# The density and volume per atom of crystals that contain germanium from calculation

For 15 crystals that contain germanium, the density and volume per atom were computed at the rigid-ion Morse level with LAMMPS. The values are given in the table. The column for mean atomic mass followed from the composition alone and did not depend on the calculations.

| crystal | density (g/cm³) | mean atomic mass (u) | volume per atom (Å³) |
|---|---|---|---|
| Mg2Si2GeO8 (C2/m) | 3.73 | 23.5 | 10.5 |
| Si3GeO8 (Fmm2) | 2.12 | 23.7 | 18.6 |
| Si6GeSnO16 (Fmmm) | 4.79 | 25.7 | 8.9 |
| SiGeO4 (P-3m1) | 2.41 | 27.5 | 18.9 |
| Mg3ZnGe2O8 (P-3m1) | 4.32 | 29.4 | 11.3 |
| MgZn3Si2Ge2O12 (P1) | 4.32 | 30.7 | 11.8 |
| TiGeO4 (I-4m2) | 4.73 | 30.7 | 10.8 |
| Mg2GeSnO6 (Cm) | 4.69 | 33.6 | 11.9 |
| Zr2SiGeO8 (C2/m) | 5.27 | 34.3 | 10.8 |
| ZrTiGe2O8 (Immm) | 5.42 | 34.4 | 10.5 |
| GeO2 (C2/m) | 5.85 | 34.9 | 9.9 |
| MgZnGeSnO6 (R3) | 5.93 | 37.7 | 10.6 |
| ZrGe2SnO8 (P-1) | 6.64 | 40.3 | 10.1 |
| GeSnO4 (P2_12_12) | 6.70 | 42.6 | 10.6 |
| Ba2MgGe2O7 (P-42_1m) | 4.55 | 46.4 | 16.9 |

The mean atomic mass tended to rise with the density. Against this tendency, the density of ZrTiGe2O8 (5.42 g/cm³) exceeded that of Ba2MgGe2O7 (4.55 g/cm³), while the mean atomic mass of ZrTiGe2O8, at 34.4 u, was lower than that of Ba2MgGe2O7, at 46.4 u. Density is the mean atomic mass divided by the volume per atom. For Ba2MgGe2O7, the volume per atom of 16.9 Å³, against 10.5 Å³ for ZrTiGe2O8, was large enough to make it the less dense crystal even though its atoms were heavier. A mean density of 3.77 g/cm³ was found for the 6 crystals that contain silicon, and one of 5.43 g/cm³ for the rest. The density ranged from 2.12 g/cm³ for Si3GeO8 to 6.70 g/cm³ for GeSnO4.